This table gives calculated values of the band gap, volume per atom and effective hole mass for 8 crystals that contain sulfur, obtained with PBE in CP2K. Since PBE usually overestimates volumes slightly, the densities obtained with it are slightly too low.

| crystal | band gap (eV) | volume per atom (Å³) | hole mass (mₑ) |
|---|---|---|---|
| GePbTeS (Pmmn) | 0.3 | 27.18 | 0.088 |
| Cs2LaLuS4 (C2/m) | 2.3 | 30.61 | 0.614 |
| CsLuS2 (R-3m) | 2.3 | 28.17 | 0.511 |
| Ba5Sr3Zn4S12 (Pm) | 2.2 | 26.54 | 0.695 |
| Ca4SeS3 (Pm-3m) | 2.5 | 24.37 | 0.466 |
| Pb2TeS (Pm) | 0.5 | 33.11 | 0.165 |
| RbLuS2 (R-3m) | 2.3 | 26.54 | 0.503 |
| Zn7Se2S5 (R3m) | 1.3 | 21.24 | 0.387 |

Of the crystals listed, Pb2TeS has the largest volume per atom, 33.11 Å³, and Zn7Se2S5 has the smallest, 21.24 Å³. Here the volume per atom and the band gap do not vary together in any recognizable way.